The table below lists the calculated surface energy, density of states near the Fermi level and mean nearest-neighbour distance of 12 films with (100) faces, obtained with PBEsol in VASP 6.6.1.

| crystal | crystal structure | film | surface energy (J/m²) | DOS within 0.2 eV of the Fermi level (states/eV per atom) | mean nearest-neighbour distance (Å) |
|---|---|---|---|---|---|
| SiC(100) | Pmma | 6.0 Å | 1.99 | 0.20 | 1.74 |
| TiVO4(100) | Cmmm | 9.7 Å | 0.73 | 0.35 | 1.85 |
| Ni2SiGe(100) | P2_1 | 4.6 Å | 0.89 | 0.42 | 2.33 |
| CoCu(100) | P4/nmm | 3.6 Å | 2.24 | 0.93 | 2.36 |
| MnFeCo(100) | I4mm | 4.2 Å | 2.79 | 1.35 | 2.39 |
| CoPd(100) | Pmmn | 9.2 Å | 2.11 | 1.07 | 2.43 |
| NdRh2Si2(100) | I4/mmm | 8.0 Å | 2.01 | 0.54 | 2.49 |
| RuRe3(100) | Imm2 | 4.1 Å | 3.73 | 1.02 | 2.51 |
| Pd2TeSe3(100) | P2_1 | 6.3 Å | 0.34 | 0.25 | 2.52 |
| CsZr2As2(100) | I4/mmm | 4.5 Å | 0.98 | 1.31 | 2.81 |
| SnPb(100) | Pmma | 11.9 Å | 0.52 | 0.43 | 2.89 |
| LaAgSb2(100) | P4/nmm | 4.4 Å | 0.93 | 0.41 | 2.90 |

Of all entries, MnFeCo(100) shows the highest density of states near the Fermi level (1.35 states/eV per atom), while SiC(100) shows the lowest (0.20 states/eV per atom). Next, set surface energy against density of states near the Fermi level. On the whole, the crystals with a higher surface energy are those with a higher density of states near the Fermi level. Compare SiC(100) with SnPb(100). With 1.99 J/m² against 0.52 J/m², SiC(100) has the higher surface energy, and still its density of states near the Fermi level is lower: 0.20 states/eV per atom against 0.43 states/eV per atom. Splitting the table helps. For the 3 crystals that contain cobalt, the mean density of states near the Fermi level is 1.12 states/eV per atom, and for the remaining ones it is 0.55 states/eV per atom.